The table holds the net spin moment per atom and volume per atom of 14 crystals that contain molybdenum. All values are my own calculations with PBE+U, run in VASP.

```
crystal	structure	net moment per atom (μB)	volume per atom (Å³)
Ca2MnMoO6	R-3m	0.000	13.05
NiAgMo2O8	C2/c	0.000	11.78
Ca4NiMoO8	Cmmm	0.000	12.85
CsVMo2O8	C2/m	0.000	20.12
LiFeMo2O8	P-1	0.000	14.05
NiMoPb2O6	I4/m	0.000	12.84
V2InMo4O17	P-3m1	0.042	15.66
Ba3Ni2MoO9	P6_3/mmc	0.133	13.47
RbCrMo2O8	P-3	0.250	18.29
Mn5MoO8	C2	0.357	12.58
GdTlMo2O8	P4/nnc	0.583	16.01
Mn2MoBiO8	C2/m	0.583	12.91
Mn2MoO6	P4_2/mnm	0.889	11.19
Gd3MoC7	Cmcm	1.996	12.56
```

The volume per atom ranges from 11.19 Å³ for Mn2MoO6 to 20.12 Å³ for CsVMo2O8. There is no clear tendency linking the net spin moment per atom to the volume per atom among these crystals. The 4 crystals that contain manganese have a mean volume per atom of 12.43 Å³, the others one of 14.76 Å³.